### Formation energy, density and mean nearest-neighbour distance of crystals that contain magnesium

Calculated with MACE-MPA-0 in MACE: formation energy, density and mean nearest-neighbour distance for 18 crystals that contain magnesium. The mean atomic mass column comes from the formula, not from the calculations.

| crystal | formation energy (eV/atom) | mean atomic mass (u) | density (g/cm³) | mean nearest-neighbour distance (Å) |
|---|---|---|---|---|
| SrCa3Mg8 (P3m1) | -0.110 | 33.5 | 1.91 | 3.29 |
| MgNi5Te6 (P-31m) | -0.215 | 90.3 | 7.53 | 2.69 |
| Mg8Te3Se2S3 (Pm) | -1.152 | 52.0 | 3.06 | 2.58 |
| MgHg5O6 (Cm) | -0.713 | 93.6 | 8.93 | 2.19 |
| Mg2Zn2SeS3 (P3m1) | -1.086 | 44.3 | 3.24 | 2.41 |
| Mg3CdTe3Se (Pmm2) | -0.856 | 80.9 | 4.06 | 2.72 |
| MgZnHg2O4 (Pmmm) | -0.985 | 69.4 | 8.83 | 2.34 |
| MgTiAl2O6 (P4/mmm) | -2.483 | 22.2 | 3.86 | 1.95 |
| MgSnPb2Te4 (P2/m) | -0.487 | 133.5 | 6.79 | 3.14 |
| MgHfZnSiO6 (R3) | -2.760 | 39.2 | 6.31 | 1.89 |
| Mg7Hf (Fm-3m) | 0.095 | 43.6 | 3.19 | 3.18 |
| Mg2Ge2Sb3P (C2) | -0.110 | 73.8 | 4.22 | 2.52 |
| Mg2CdCu3O6 (Cm) | -1.342 | 37.3 | 4.90 | 1.99 |
| MgBe3Ge4P8 (C2) | -0.248 | 36.9 | 3.25 | 2.23 |
| MgZnSi2Sb4 (I-4) | 0.008 | 79.1 | 4.42 | 2.65 |
| MgCdS2 (R3m) | -1.032 | 50.2 | 3.38 | 2.50 |
| MgHgO2 (P-4m2) | -1.521 | 64.2 | 7.11 | 2.07 |
| SrMg2 (P6_3/mmc) | -0.100 | 45.4 | 2.39 | 3.38 |

Crystals with a higher formation energy mostly have a larger mean nearest-neighbour distance, with some exceptions. MgHg5O6 and Mg8Te3Se2S3 go against this: MgHg5O6 has the higher formation energy (-0.713 eV/atom against -1.152 eV/atom) but the smaller mean nearest-neighbour distance (2.19 Å against 2.58 Å). Mean nearest-neighbour distance spans from 1.89 Å for MgHfZnSiO6 to 3.38 Å for SrMg2.